I calculated the elastic constant C44, formation energy, elastic constant C12 and elastic constant C13 of 16 crystals of three elements with PET-OMat-S, running UPET 0.3.1, and set out the values in the table below.

\begin{tabular}{lrrrr}
\hline
crystal & C44 (GPa) & formation energy (eV/atom) & C12 (GPa) & C13 (GPa) \\
\hline
Co2Rh2Ru (I4/mmm) & 166.3 & 0.05 & 62 & 138 \\
Ti4MoN5 (P-6m2) & 152.4 & -1.32 & 127 & 122 \\
MnFe3Co2 (P4/mmm) & 120.1 & 0.00 & 165 & 153 \\
MnFe2Co (P4mm) & 115.1 & 0.00 & 90 & 89 \\
NbAl10W (P312) & 106.2 & -0.19 & 46 & 61 \\
Fe2Pd3Pt3 (P4mm) & 101.1 & -0.16 & 145 & 140 \\
V2AlFe3 (P4/mmm) & 98.5 & -0.29 & 142 & 129 \\
CoNiPd4 (P4/nmm) & 94.1 & 0.00 & 90 & 138 \\
YInN2 (P-3m1) & 84.4 & -0.77 & 93 & 79 \\
TiCuMo (P4/nmm) & 74.1 & -0.17 & 137 & 107 \\
ScInN2 (P-4m2) & 57.2 & -0.81 & 63 & 103 \\
Ga2AsP (P-4m2) & 53.9 & -0.37 & 21 & 46 \\
CuPbP2 (I-42d) & 27.8 & 0.14 & 54 & 58 \\
CsRe2P2 (I4/mmm) & 18.5 & -0.21 & 97 & 26 \\
SrAg2S2 (I4\_1/amd) & 11.9 & -0.92 & 15 & 29 \\
Na3AuCl4 (I4/mmm) & 9.8 & -1.45 & 21 & 24 \\
\hline
\end{tabular}

A higher elastic constant C13 goes, in most cases, with a higher elastic constant C12. I note an exception in Co2Rh2Ru and CsRe2P2. Although Co2Rh2Ru has a higher elastic constant C13 (138 GPa) than CsRe2P2 (26 GPa), its elastic constant C12 of 62 GPa is lower than the 97 GPa found for CsRe2P2. If I take only the 4 crystals that contain iron, the mean elastic constant C12 comes to 136 GPa. The remaining crystals give a mean of 69 GPa. The elastic constant C13 hardly distinguishes Co2Rh2Ru from Fe2Pd3Pt3, being 138 GPa and 140 GPa respectively. Their elastic constant C12 does: 62 GPa for Co2Rh2Ru, 145 GPa for Fe2Pd3Pt3. The highest elastic constant C12 in the table belongs to MnFe3Co2 and the lowest to SrAg2S2.